The table below lists the calculated bulk modulus and density of 6 crystals of space group P4/mmm, obtained with r2SCAN in VASP. Mean atomic masses need no calculation of this kind, since they follow from the formula.

```
crystal   mean atomic mass (u)  bulk modulus (GPa)  density (g/cm³)
Al4GaIr5                113.88              252.06            13.99
CdCo2Si                  64.59              175.51             8.65
NbMoC2                   53.22              327.01             8.18
TiNbAl2                  48.68              137.71             4.95
GeSnS2                   63.86               61.48             4.78
Al2SbP                   51.67               80.90             4.29
```

The density ranges from 4.29 g/cm³ for Al2SbP up to 13.99 g/cm³ for Al4GaIr5. Next, set bulk modulus against density. On the whole, the crystals with a higher bulk modulus are those with a higher density. Against the tendency, NbMoC2 combines a higher bulk modulus than Al4GaIr5 (327.01 GPa against 252.06 GPa) with a density that is lower (8.18 g/cm³ against 13.99 g/cm³).